## Minimum direct gap and electron affinity of films that contain germanium

For 10 films that contain germanium, the minimum direct gap and electron affinity given here were calculated with PBE, using SIESTA 5.4.2. The crystal structures had been relaxed with PBEsol before these calculations were performed.

```
crystal,crystal structure,film,minimum direct gap (eV),electron affinity (eV)
Ag2GeO3(100),Pmmn,6.1 Å,0.265,5.10
SiGeSn(100),C2/m,"18.7 Å, H-capped",0.368,3.95
GeSn2C(11-20),R3m,5.9 Å,0.432,4.01
Mg6SiGe2(001),Immm,20.2 Å,0.454,3.27
SiGe(010),Imm2,"6.5 Å, H-capped",1.155,3.75
GeSnO4(100),Pmn2_1,6.1 Å,1.291,6.12
Al2Ga2GeO8(001),C2/m,22.9 Å,1.464,5.20
Si2GeSn(11-20),P3m1,"8.1 Å, H-capped",1.927,3.27
Al4GeO8(001),C2/m,22.7 Å,2.051,4.58
SiGeO4(100),P-42_1m,6.5 Å,2.972,5.40
```

The electron affinity does not appear to follow the minimum direct gap in any systematic way for the crystals listed here. The largest minimum direct gap in the table belongs to SiGeO4(100) (2.972 eV), the smallest to Ag2GeO3(100) (0.265 eV).